Below are calculated values of outward shift of the neighbours and maximum gap near the Fermi level for 13 point defects in crystals that contain cadmium. All calculations used r2SCAN in the unnamed code.

```
crystal,crystal structure,defect,mean outward shift of neighbours (Å),max. gap near the Fermi level (eV)
Mg3Cd3Te2S4,Pm,"Te vacancy (site 1 of 2), cell of 47 atoms",-0.28,1.63
ZnCd3HgSe5,Cm,"Cd vacancy (site 2 of 4), cell of 39 atoms",-0.24,0.86
Zn5Cd5Te8S2,Cm,"Zn vacancy (site 5 of 5), cell of 39 atoms",-0.14,0.62
ZnCdSn2As4,I-4,"Zn vacancy, cell of 39 atoms",-0.23,0.23
Zn2CdO3,Cmc2_1,"O vacancy (site 2 of 3), cell of 23 atoms",-0.13,1.22
MgZn3Cd2O6,Cm,"Cd vacancy (site 2 of 2), cell of 35 atoms",0.05,1.13
CdHgSeS,P3m1,"Se-on-Hg antisite, cell of 36 atoms",0.09,0.41
Cd4SeS3,P3m1,"S vacancy (site 1 of 3), cell of 31 atoms",-0.21,1.70
BaCdPF,P4/nmm,"F vacancy, cell of 31 atoms",0.11,1.14
CdPtF6,R-3,"Cd vacancy, cell of 31 atoms",0.09,2.20
Zn3CdHg3Te7,R3m,"Hg-on-Zn antisite (site 2 of 3), cell of 42 atoms",0.15,0.26
NaCdSb,Pnma,"Na vacancy, cell of 23 atoms",-0.03,0.53
MgCdSiSnO6,R3,"Cd-on-Sn antisite, cell of 70 atoms",0.10,2.58
```

The outward shift of the neighbours does not follow the maximum gap near the Fermi level in any clear way here.